Comparison of elastic constant C11 and minimum optical phonon frequency across crystals that contain silicon

The following values of elastic constant C11 and minimum optical phonon frequency were computed for 9 crystals that contain silicon. All calculations were performed with PET-OMat-S in UPET 0.3.1.

```json
[
  {"crystal": "ZnSiO3", "structure": "R3c", "C11 (GPa)": 474, "min. optical phonon at Γ (cm⁻¹)": 105.0},
  {"crystal": "NiIr2Si6", "structure": "P-3m1", "C11 (GPa)": 206, "min. optical phonon at Γ (cm⁻¹)": 67.5},
  {"crystal": "NiPd2Si6", "structure": "I4/mmm", "C11 (GPa)": 160, "min. optical phonon at Γ (cm⁻¹)": 64.3},
  {"crystal": "CoNiPdWSi8", "structure": "R3m", "C11 (GPa)": 205, "min. optical phonon at Γ (cm⁻¹)": 60.6},
  {"crystal": "TiVSi", "structure": "R3m", "C11 (GPa)": 129, "min. optical phonon at Γ (cm⁻¹)": 60.2},
  {"crystal": "TaSiGe2", "structure": "P-4m2", "C11 (GPa)": 78, "min. optical phonon at Γ (cm⁻¹)": 45.4},
  {"crystal": "Si3SnC2", "structure": "I-4m2", "C11 (GPa)": 234, "min. optical phonon at Γ (cm⁻¹)": 42.9},
  {"crystal": "Si2Ge3Pb", "structure": "P3m1", "C11 (GPa)": 91, "min. optical phonon at Γ (cm⁻¹)": 36.4},
  {"crystal": "Ru6SiGe", "structure": "R-3m", "C11 (GPa)": 370, "min. optical phonon at Γ (cm⁻¹)": 29.0}
]
```

The highest minimum optical phonon frequency in the table is found for ZnSiO3, at 105.0 cm⁻¹, and the lowest minimum optical phonon frequency for Ru6SiGe, at 29.0 cm⁻¹. If the crystals are sorted by minimum optical phonon frequency, the values of elastic constant C11 show no recognisable trend. A mean minimum optical phonon frequency of 36.9 cm⁻¹ is obtained for the 3 crystals that contain germanium, and one of 66.8 cm⁻¹ for the rest.